Each row is one of 11 point defects in crystals that contain antimony. The columns give the change in volume per atom and distance to the site's neighbours. These are calculated values (PET-OMAD-S, UPET).

| crystal | crystal structure | defect | change in volume (%) | mean distance to neighbours (Å) |
|---|---|---|---|---|
| Al3GaSb4 | P-4m2 | Sn-doped, cell of 32 atoms | 0.282 | 2.62 |
| Cu3SbS4 | I-42m | 25% N | -11.335 | 1.95 |
| In3Sb2P | P3m1 | Pb-doped, cell of 24 atoms | 1.114 | 2.88 |
| Ga3SbAs2 | P3m1 | Si-doped, cell of 24 atoms | -0.539 | 2.40 |
| Al2SbAs | P-4m2 | In-doped, cell of 32 atoms | 1.137 | 2.70 |
| Ag3Sb | Pmm2 | 4.17% Zn, −0.5% biaxial strain in the (001) plane | 0.176 | 3.01 |
| GaAlSb2 | I-42d | As-doped, cell of 32 atoms | -1.419 | 2.51 |
| InSb | zinc blende | Bi-doped, cell of 32 atoms | 0.462 | 2.88 |
| Y3Au3Sb4 | I-43d | 16.7% Hg | 1.294 | 2.95 |
| Cu4SbAs | P4mm | P-doped, cell of 24 atoms | -0.922 | 2.56 |
| Al2Ga2Sb2AsP | Pm | 12.5% Si | -0.575 | 2.50 |

Of all crystals in the table, Y3Au3Sb4 with 16.7% Hg has the largest change in volume per atom (1.294 %). Cu3SbS4 with 25% N has the smallest change in volume per atom (-11.335 %). As a rule, a larger distance to the site's neighbours comes with a larger change in volume per atom. There may be exceptions. Compare Ag3Sb with 4.17% Zn (distance to the site's neighbours 3.01 Å, change in volume per atom 0.176 %) with In-doped Al2SbAs (distance to the site's neighbours 2.70 Å, change in volume per atom 1.137 %). Ag3Sb with 4.17% Zn has the larger distance to the site's neighbours, yet the smaller change in volume per atom.